## Net spin moment per atom, volume per atom and density in crystals that contain cadmium, calculated values

Values of net spin moment per atom, volume per atom and density for 6 crystals that contain cadmium. They were calculated in VASP with PBEsol.

<table>
<tr><th>crystal</th><th>net moment per atom (μB)</th><th>volume per atom (Å³)</th><th>density (g/cm³)</th></tr>
<tr><td>MnCdTe2 (Pmn2_1)</td><td>1.25</td><td>32.3</td><td>5.4</td></tr>
<tr><td>MnCdSe2 (P3m1)</td><td>1.25</td><td>26.4</td><td>5.1</td></tr>
<tr><td>MgMnCdO3 (P3m1)</td><td>0.81</td><td>13.7</td><td>4.8</td></tr>
<tr><td>CdFeIrPb (P4mm)</td><td>0.64</td><td>17.2</td><td>13.7</td></tr>
<tr><td>CdNi2O4 (I4_1/amd)</td><td>0.28</td><td>10.8</td><td>6.5</td></tr>
<tr><td>MgCd2CuO4 (R3m)</td><td>0.07</td><td>13.7</td><td>5.7</td></tr>
</table>

For volume per atom, the top value is 32.3 Å³, for MnCdTe2. The bottom value is 10.8 Å³, for CdNi2O4. A larger volume per atom mostly goes with a larger net spin moment per atom in this table. CdFeIrPb goes against this: its volume per atom is larger than that of MgMnCdO3 (17.2 Å³ against 13.7 Å³), yet its net spin moment per atom is smaller (0.64 μB against 0.81 μB). The mean volume per atom is 12.7 Å³ over the 3 crystals that contain oxygen. Over the others it is 25.3 Å³.